**Computed formation energy and mean nearest-neighbour distance of crystals that contain tantalum**

This table holds formation energy and mean nearest-neighbour distance of 19 crystals that contain tantalum. None of it is measured. I calculated everything with PBEsol in VASP. The mean atomic mass is not computed. I derived it from the formula.

| crystal | mean atomic mass (u) | formation energy (eV/atom) | mean nearest-neighbour distance (Å) |
|---|---|---|---|
| TaAgRu2 (Heusler) | 122.7 | 0.1379 | 2.696 |
| Ta3Ge5 (P4/mmm) | 113.2 | 0.1703 | 2.791 |
| Ta8Nb2C5 (C2/m) | 112.9 | -0.6364 | 2.178 |
| Ta3CS2 (Amm2) | 103.2 | -0.4252 | 2.224 |
| Ta2Ni5Pd5 (Pmmm) | 99.0 | -0.2854 | 2.609 |
| TaNbC (P31m) | 95.3 | -0.5925 | 2.168 |
| TaNb3Se6 (Pm) | 93.3 | -0.8872 | 2.563 |
| TaNbWP3 (Amm2) | 91.8 | -0.8798 | 2.478 |
| TaNb2Ge6 (C222) | 89.2 | -0.4021 | 2.655 |
| TaNbMo2As8 (Cm) | 88.8 | -0.4278 | 2.567 |
| TaNbCo4 (Pmma) | 84.9 | -0.2303 | 2.474 |
| Ta4VC5 (R-3m) | 83.5 | -0.6192 | 2.183 |
| TaNbCo9W (R3m) | 82.3 | -0.2165 | 2.451 |
| Ta3V3AsP5 (Cm) | 77.1 | -0.8783 | 2.433 |
| TaNb3N4 (Pmmm) | 64.5 | -1.1824 | 2.176 |
| TaW2O8 (Amm2) | 61.5 | -2.4117 | 1.912 |
| Ta2NbAl12W (Pmmm) | 60.2 | -0.2990 | 2.695 |
| Zr2TaB6 (R-3m) | 47.6 | -0.9698 | 2.024 |
| Ti7TaSi8 (Pmmm) | 46.3 | -0.5768 | 2.601 |

Crystals with a higher formation energy mostly have a larger mean nearest-neighbour distance too. Ta3CS2 and TaNb3Se6 go against this. Ta3CS2 has the higher formation energy (-0.4252 eV/atom against -0.8872 eV/atom), yet its mean nearest-neighbour distance is smaller: 2.224 Å against 2.563 Å. Ta3Ge5 has the largest mean nearest-neighbour distance in the table, 2.791 Å. TaW2O8 has the smallest, 1.912 Å.